Below are calculated values of the volume per atom, Young's modulus and elastic constant C44 for 20 crystals of space group I4/mmm, obtained with SevenNet-0 in SevenNet 0.13.0. The mean atomic mass listed in the table is taken from the formula rather than from the calculations.

| crystal | volume per atom (Å³) | mean atomic mass (u) | Young's modulus (GPa) | C44 (GPa) |
|---|---|---|---|---|
| Mg5Cu2O7 | 9.636 | 26 | 164.0 | 82.4 |
| HfRu2Si2 | 15.584 | 87 | 43.3 | 0.3 |
| FeNi2 | 10.727 | 58 | 119.2 | 59.5 |
| ZrCo2Si6 | 15.033 | 42 | 126.4 | 54.2 |
| Hf2Ta5C7 | 11.569 | 96 | 356.5 | 97.7 |
| K2CaH4 | 19.775 | 17 | 33.0 | 10.9 |
| Zr4TiC2N3 | 12.101 | 48 | 311.9 | 96.0 |
| K2CdH4 | 16.426 | 28 | 31.6 | 14.8 |
| Cu4Ag5 | 15.347 | 88 | 68.5 | 34.9 |
| Al6CoNi2 | 14.916 | 38 | 114.9 | 38.5 |
| Ba2NbO4 | 16.773 | 62 | 102.8 | 33.4 |
| Co2PtSi6 | 13.880 | 53 | 35.5 | 9.7 |
| Mg5Cd2O7 | 11.074 | 33 | 168.1 | 68.5 |
| Sr2TiN2Cl2 | 18.471 | 46 | 83.0 | 21.7 |
| Sb2SeO2 | 17.287 | 71 | 65.5 | 10.5 |
| Sr4As2O | 28.020 | 74 | 49.3 | 14.1 |
| Ca3Ru2O7 | 12.663 | 36 | 106.5 | 41.1 |
| Fe4CoNi3 | 11.300 | 57 | 135.9 | 82.1 |
| Sc4AlN5 | 10.921 | 28 | 291.2 | 118.5 |
| CaMg2Sn2S5 | 22.413 | 49 | 48.9 | 8.9 |

The elastic constant C44 and the Young's modulus broadly rise together: a higher elastic constant C44 usually comes with a higher Young's modulus. A counterexample is K2CdH4, whose elastic constant C44 (14.8 GPa) is higher than that of CaMg2Sn2S5 (8.9 GPa) but whose Young's modulus (31.6 GPa) is lower than the value for CaMg2Sn2S5 (48.9 GPa). Sc4AlN5 stands out with the highest elastic constant C44, 118.5 GPa, whereas the lowest value, 0.3 GPa, is found for HfRu2Si2.